The following table gives calculated values of maximum atomic spin moment, density of states near the Fermi level and degree of spin polarisation near the Fermi level for 9 crystals that contain nickel. The calculations were carried out in VASP at the rev-vdW-DF2 level. All calculations start from crystal structures that had been relaxed beforehand with PBEsol. The mean atomic mass in the table is not a result of the calculations but follows directly from the chemical formula.

```
crystal             max. spin moment of an atom (μB)  DOS within 0.2 eV of the Fermi level (states/eV per atom)  mean atomic mass (u)  degree of spin polarisation (%)
MnGaNi2 (Heusler)                              3.237                                                      0.678                  60.5                             31.2
Fe2CoNi3Pd2 (C2/m)                             2.873                                                      0.755                  69.9                             62.9
MnCoNiPt (Pmmm)                                2.831                                                      1.125                  91.9                             33.9
Fe3CoNiPd (Amm2)                               2.726                                                      0.870                  65.3                             50.8
Fe2Co3Ni3 (Pmmm)                               2.631                                                      0.839                  58.1                             51.5
CoNi (Fd-3m)                                   1.583                                                      1.073                  58.8                             71.7
NiPt (P4/mmm)                                  0.655                                                      1.565                 126.9                             38.3
YNi5 (P6/mmm)                                  0.319                                                      1.024                  63.7                             20.4
NiAg (P4/mmm)                                  0.293                                                      1.200                  83.3                             53.8
```

As a rule, though not without exceptions, the crystals with a larger maximum atomic spin moment are those with a lower density of states near the Fermi level. An exception to the trend appears when MnCoNiPt is compared with Fe2Co3Ni3. The maximum atomic spin moment of MnCoNiPt, 2.831 μB, is larger than that of Fe2Co3Ni3, 2.631 μB, and still its density of states near the Fermi level is higher, 1.125 states/eV per atom against 0.839 states/eV per atom. If only the 3 crystals that contain iron are considered, the average density of states near the Fermi level is 0.821 states/eV per atom, whereas the other crystals give an average of 1.111 states/eV per atom.